Crystals that contain nitrogen, with calculated density and net spin moment per atom

The table lists 7 crystals that contain nitrogen with their density and net spin moment per atom. All values were calculated with PBEsol in VASP 6.6.1.

<table>
<tr><th>crystal</th><th>density (g/cm³)</th><th>net moment per atom (μB)</th></tr>
<tr><td>VGeN2 (R-3m)</td><td>6.4</td><td>0.222</td></tr>
<tr><td>EuSiN2 (P3m1)</td><td>6.4</td><td>1.736</td></tr>
<tr><td>Mn3N2 (I4/mmm)</td><td>6.9</td><td>1.300</td></tr>
<tr><td>Mn2NCl (Cm)</td><td>4.9</td><td>0.000</td></tr>
<tr><td>Mn3NiN (Pm-3m)</td><td>7.6</td><td>1.376</td></tr>
<tr><td>GdN (NiAs type)</td><td>9.4</td><td>3.500</td></tr>
<tr><td>K2SrNiN6O12 (Fm-3)</td><td>3.0</td><td>0.091</td></tr>
</table>

The net spin moment per atom mostly rises with the density. Crystals with a higher density usually show a larger net spin moment per atom. Mn3N2 and EuSiN2 go against this tendency. Mn3N2 has the higher density of the two (6.9 g/cm³ against 6.4 g/cm³). Yet its net spin moment per atom is smaller (1.300 μB against 1.736 μB). The largest value of the density is 9.4 g/cm³, for GdN. The smallest is 3.0 g/cm³, for K2SrNiN6O12.